The following table contains calculated values of the band gap and effective hole mass for 9 crystals that contain barium. The calculations were carried out in FLEUR with PBEsol. Relaxation of the crystal structures had been carried out with r2SCAN in advance. The mean atomic mass is determined by the formula alone and does not come from the calculations.

```
crystal     structure  band gap (eV)  hole mass (mₑ)  mean atomic mass (u)
BaZrAl2O6      P4/mmm            1.7           1.890                  37.9
Ba2TiPbO6      P4/mmm            0.8           1.246                  62.6
BaCaZrTiO6      F-43m            2.4           1.217                  41.2
BaSr2O3          Cmcm            2.7           0.865                  60.1
BaSr5O6         P-62m            2.8           0.786                  56.0
BaPtS3       P6_3/mmc            0.6           0.743                  85.7
Ba3SeS2         P-3m1            2.0           0.558                  92.5
BaYSe2F        P4/mmm            1.5           0.439                  80.6
Ba2TaAsO6       Fm-3m            2.3           0.333                  62.7
```

As a rule, the crystals with the higher mean atomic mass are those with the smaller effective hole mass. This does not hold for Ba2TiPbO6 and BaSr5O6. The mean atomic mass of Ba2TiPbO6 is higher (62.6 u against 56.0 u), but its effective hole mass is larger (1.246 mₑ against 0.786 mₑ). BaZrAl2O6 is found to have the largest effective hole mass in the table (1.890 mₑ), while Ba2TaAsO6 has the smallest (0.333 mₑ). For Ba2TiPbO6 and Ba2TaAsO6, the mean atomic mass is almost equal (62.6 u and 62.7 u), while the effective hole mass is clearly not (1.246 mₑ and 0.333 mₑ).